**Worked example: band gap and mean nearest-neighbour distance of films that contain cadmium**

We start with a table of 10 films that contain cadmium. Its columns show the band gap and mean nearest-neighbour distance, each calculated with SIESTA at the WC level.

```json
[
  {"crystal": "Mg3Cd(0001)", "crystal structure": "–", "film": "10 Å, Cd at the surface", "band gap (eV)": 0.00, "mean nearest-neighbour distance (Å)": 3.10},
  {"crystal": "CdS(110)", "crystal structure": "zinc blende", "film": "16.5 Å", "band gap (eV)": 1.52, "mean nearest-neighbour distance (Å)": 2.50},
  {"crystal": "Cd3Se2S(10-10)", "crystal structure": "–", "film": "11 Å, S at the surface", "band gap (eV)": 1.38, "mean nearest-neighbour distance (Å)": 2.54},
  {"crystal": "BaCdTe2(110)", "crystal structure": "–", "film": "10 Å, Cd at the surface", "band gap (eV)": 0.41, "mean nearest-neighbour distance (Å)": 3.08},
  {"crystal": "Mg6CdAu(0001)", "crystal structure": "–", "film": "10 Å, Au at the surface", "band gap (eV)": 0.00, "mean nearest-neighbour distance (Å)": 2.95},
  {"crystal": "In2CdSn3(010)", "crystal structure": "–", "film": "10 Å, Cd at the surface", "band gap (eV)": 0.00, "mean nearest-neighbour distance (Å)": 3.10},
  {"crystal": "CdSe(10-10)", "crystal structure": "wurtzite", "film": "3.7 Å", "band gap (eV)": 1.96, "mean nearest-neighbour distance (Å)": 2.59},
  {"crystal": "CdO(110)", "crystal structure": "–", "film": "9 Å, Cd at the surface", "band gap (eV)": 0.59, "mean nearest-neighbour distance (Å)": 2.15},
  {"crystal": "Cd3TeSe2(10-10)", "crystal structure": "–", "film": "11 Å, Te at the surface", "band gap (eV)": 0.80, "mean nearest-neighbour distance (Å)": 2.65},
  {"crystal": "CdSn2Te3(10-10)", "crystal structure": "P-3m1", "film": "15.5 Å", "band gap (eV)": 0.35, "mean nearest-neighbour distance (Å)": 2.98}
]
```

As a rule, crystals with a larger band gap have a smaller mean nearest-neighbour distance, though there are exceptions. Not every pair follows this. The mean nearest-neighbour distance of CdSe(10-10) (2.59 Å) is larger than that of CdO(110) (2.15 Å), even though CdSe(10-10) has a larger band gap, 1.96 eV against 0.59 eV.